The table lists 10 crystals that contain bromine with their volume per atom, band gap and formation energy. All values were calculated with rev-vdW-DF2 in Quantum ESPRESSO.

| crystal | structure | volume per atom (Å³) | band gap (eV) | formation energy (eV/atom) |
|---|---|---|---|---|
| PBr3 | P6_3 | 32.866 | 2.82 | -0.59 |
| SrPbBr4 | P4/nmm | 31.761 | 2.41 | -1.62 |
| SnPb3Br8 | P-6m2 | 38.136 | 2.32 | -0.99 |
| CdGe2Br6 | P-3m1 | 29.488 | 2.17 | -0.90 |
| SnPbBr4 | R-3m | 34.990 | 2.10 | -1.07 |
| PtBrCl | Cc | 25.404 | 0.70 | -0.39 |
| WPBr | P-6m2 | 18.410 | 0.00 | 0.10 |
| W4PBr | P4mm | 17.617 | 0.00 | 0.10 |
| PdBrCl | P3m1 | 22.488 | 0.00 | -0.37 |
| Ga2BiBr | P-6m2 | 30.943 | 0.00 | -0.21 |

The mean formation energy is -1.23 eV/atom for the 3 crystals that contain lead, and -0.32 eV/atom for the others. In general, a higher formation energy goes with a smaller band gap. Compare PBr3 with SnPbBr4. The formation energy is -0.59 eV/atom for PBr3 and -1.07 eV/atom for SnPbBr4. The band gap is 2.82 eV for PBr3 and 2.10 eV for SnPbBr4, so it is larger for the crystal with the higher formation energy.